Films with (11-20) faces and their electron affinity and band gap

This table collects electron affinity and band gap for 10 films with (11-20) faces, each calculated with revPBE in GPAW. Geometries come from a prior relaxation with PBE.

```
crystal         crystal structure    film  electron affinity (eV)  band gap (eV)
BaSrF4(11-20)                R-3m   8.6 Å                   0.889            5.4
KNaCl2(11-20)                R-3m  10.6 Å                   1.463            4.3
CaClF(11-20)             P6_3/mmc   7.8 Å                   1.543            5.4
MgZnO2(11-20)                P3m1   6.6 Å                   3.352            2.3
GaAlSb2(11-20)                R3m   4.4 Å                   3.453            1.3
GaInP2(11-20)                P3m1   8.1 Å                   3.626            1.8
BN(11-20)                wurtzite   3.8 Å                   3.852            2.2
MgHgS2(11-20)                 R3m   6.2 Å                   3.995            1.8
CdS(11-20)               wurtzite   8.4 Å                   4.156            2.0
Ag2BrCl(11-20)               R-3m   8.1 Å                   4.419            1.2
```

Ag2BrCl(11-20) and BaSrF4(11-20) mark the two ends of the range in electron affinity, with 4.419 eV and 0.889 eV. On the whole, electron affinity runs against band gap: where the band gap is larger, the electron affinity tends to be smaller. Compare CdS(11-20) with GaAlSb2(11-20). CdS(11-20) has the larger band gap, 2.0 eV against 1.3 eV, and still its electron affinity of 4.156 eV is larger than the 3.453 eV of GaAlSb2(11-20).